## Crystals of space group Pmm2 that contain hydrogen: computed lattice parameter b, lattice parameter a and density of states near the Fermi level

Each row is one of 7 crystals of space group Pmm2 that contain hydrogen. The columns hold the lattice parameter b, lattice parameter a and density of states near the Fermi level. We calculated them in GPAW with PBEsol.

```
crystal	b (Å)	a (Å)	DOS within 0.2 eV of the Fermi level (states/eV per atom)
V2SiSnH2	3.66	3.221	0.469
ScGaTe2H2	4.01	3.350	0.208
ScAlTe2H2	3.93	3.408	0.203
YGaTe2H2	4.18	3.460	0.198
YGaH2S2	3.68	3.551	0.360
LaGaTe2H2	4.43	3.552	0.225
ZrV2SnH2	4.46	3.960	0.537
```

In most cases a larger lattice parameter a goes with a larger lattice parameter b. The tendency does not always hold. For YGaH2S2 the lattice parameter a is 3.551 Å, for ScGaTe2H2 it is 3.350 Å. The lattice parameter b of YGaH2S2 is 3.68 Å, which is smaller than the 4.01 Å of ScGaTe2H2. The largest lattice parameter a belongs to ZrV2SnH2 (3.960 Å). The smallest lattice parameter a belongs to V2SiSnH2 (3.221 Å). Look at ScGaTe2H2 3.350 Å, YGaTe2H2 3.460 Å, LaGaTe2H2 3.552 Å. One element goes down the group, and the lattice parameter a grows step by step. A similar lattice parameter a does not mean a similar lattice parameter b. YGaH2S2 and LaGaTe2H2 show this: 3.551 Å and 3.552 Å for the lattice parameter a, but 3.68 Å and 4.43 Å for the lattice parameter b.